**Computed mean nearest-neighbour distance and density for crystals that contain carbon**

Below are mean nearest-neighbour distance and density of 14 crystals that contain carbon. The values come from PBEsol calculations run in VASP. Mean atomic mass follows directly from composition and needs no calculation.

```
crystal            mean nearest-neighbour distance (Å)  mean atomic mass (u)  density (g/cm³)
Nb2C (Pnnm)                                       2.16                    66              8.0
Hf2Ta2NbCN4 (Cm)                                  2.17                    88             13.3
TaNbCN (R-3m)                                     2.18                    75             11.5
SiCO4 (P1)                                        1.44                    17              2.4
Ta3CN2 (P6_3/mmc)                                 2.23                    97             14.8
TiVC2 (P4/mmm)                                    2.10                    31              5.5
Si5Ge4PbC2 (Cm)                                   2.13                    55              4.9
Gd2CF2 (P-3m1)                                    2.42                    73              8.0
La2C3 (I-43d)                                     1.87                    63              6.3
Si6Ge2PbC5 (R3m)                                  2.03                    42              4.8
Mn4Sn2CN (P-3m1)                                  2.17                    60              8.3
Si5Sn3C4 (P3m1)                                   2.05                    45              4.7
Y2Hf3PC4 (R3m)                                    2.36                    79              9.1
Zr2TaWC4 (C2/m)                                   2.23                    74             10.7
```

The largest mean nearest-neighbour distance in the table belongs to Gd2CF2 (2.42 Å), the smallest to SiCO4 (1.44 Å). Mean nearest-neighbour distance and mean atomic mass tend to rise together: where mean nearest-neighbour distance is larger, mean atomic mass is usually higher. Gd2CF2 and Hf2Ta2NbCN4 break the pattern. Mean nearest-neighbour distance: 2.42 Å for Gd2CF2, 2.17 Å for Hf2Ta2NbCN4. Mean atomic mass: 73 u for Gd2CF2, 88 u for Hf2Ta2NbCN4, so the mean atomic mass of Gd2CF2 is lower.